**Crystals of three elements compared by elastic constant C12 and elastic constant C11**

Here are 10 crystals of three elements, each with its elastic constant C12 and elastic constant C11. None of these numbers is measured. They come from PET-OMAD-S calculations that I ran in UPET 0.3.1.

| crystal | structure | C12 (GPa) | C11 (GPa) |
|---|---|---|---|
| ZrSnSe4 | I-4 | 8.31 | 13.79 |
| K2IBr | P4/mmm | 13.43 | 21.21 |
| RbTcO4 | I4_1/a | 16.52 | 29.44 |
| Sr2HN | R-3m | 25.70 | 105.54 |
| SrWS4 | I4_1/a | 30.19 | 59.36 |
| GaIn4P5 | I-4m2 | 31.51 | 116.99 |
| LaIn3Si2 | P6/mmm | 57.89 | 62.05 |
| SrMoO4 | I4_1/a | 60.38 | 115.86 |
| Zr4AlSn | P-6m2 | 95.99 | 180.21 |
| Zr3Sn3N8 | P-6 | 111.33 | 91.07 |

I see a general tendency for the elastic constant C11 to be higher when the elastic constant C12 is higher. It is a tendency, not a law. The tendency does not hold for Zr3Sn3N8 compared with GaIn4P5. Although the elastic constant C12 of Zr3Sn3N8 is higher (111.33 GPa against 31.51 GPa), its elastic constant C11, 91.07 GPa, is lower than the 116.99 GPa of GaIn4P5. Of all the crystals in the table, Zr3Sn3N8 has the highest elastic constant C12, 111.33 GPa. The lowest elastic constant C12, 8.31 GPa, belongs to ZrSnSe4. The 3 crystals that contain zirconium have a mean elastic constant C12 of 71.88 GPa, the others one of 33.66 GPa.